We calculate the band gap on the k-point mesh and maximum atomic spin moment of 15 crystals that contain magnesium. We use r2SCAN and run the calculations in VASP. The table below shows the results. The crystal structures come from an earlier relaxation with PBE+U. Zero stands for any gap under 0.1 eV.

```
crystal       structure  gap on the k-point mesh (eV)  max. spin moment of an atom (μB)
Mg4Fe2O7           Cmce                          1.51                               4.0
Mg3FeNi8O16         R3m                          0.00                               4.0
NaMgVO4            Cmcm                          3.68                               0.0
MgZr2MnO6            R3                          3.16                               4.5
MgVSb2O6             R3                          0.57                               1.0
CaMgFe4O8        Pmn2_1                          1.31                               4.1
Ca2Mg2Fe9O17         P1                          0.00                               4.1
MgNi5O8           F-43m                          0.00                               1.8
MgVCuO4            Cmcm                          1.30                               0.0
Mg2V3O8            P31c                          0.63                               1.0
MgV3HgO8         P6_3mc                          0.32                               1.0
Mg2ZnFe9O16        C222                          0.00                               4.1
MgMnPdO4           Imma                          0.45                               4.3
MgCr2Si2O8        P-3c1                          0.96                               2.8
RbMgFeF6           Imma                          2.66                               4.3
```

Compare the band gap on the k-point mesh with the maximum atomic spin moment. No clear trend links them in this set. CaMgFe4O8 and MgVCuO4 have nearly the same band gap on the k-point mesh, 1.31 eV and 1.30 eV. Their maximum atomic spin moment differs clearly: 4.1 μB against 0.0 μB.